# Table of interlayer binding energy and density of states near the Fermi level for sheets that contain platinum

Listed below are 6 sheets that contain platinum with their interlayer binding energy and density of states near the Fermi level. All values were computed with PBE+D3(BJ) using GPAW 26.7.0.

```
crystal                           form  binding energy of the two layers (J/m²)  DOS within 0.2 eV of the Fermi level (states/eV per atom)
NiPtSe2           parallel, Se over Ni                                    0.630                                                       0.63
Pt2TeS             parallel, S over Pt                                    0.684                                                       0.57
Pt2TeSe        turned 180°, Se over Pt                                    0.838                                                       0.53
PtBrCl         turned 180°, Br over Pt                                    0.342                                                       2.02
PtTeSe            parallel, Te over Te                                    0.721                                                       0.22
PtTe2    parallel, Te over a deeper Te                                    0.738                                                       0.30
```

The interlayer binding energy ranges from 0.342 J/m² for PtBrCl to 0.838 J/m² for Pt2TeSe. Crystals with a higher interlayer binding energy tend to have a lower density of states near the Fermi level. The trend does not hold for Pt2TeSe against PtTeSe. Although Pt2TeSe has a higher interlayer binding energy, 0.838 J/m² compared with 0.721 J/m², its density of states near the Fermi level of 0.53 states/eV per atom is higher than the 0.22 states/eV per atom of PtTeSe. Dividing the table by whether the crystals contain selenium gives 3 crystals with a mean interlayer binding energy of 0.730 J/m² and a remainder with a mean of 0.588 J/m².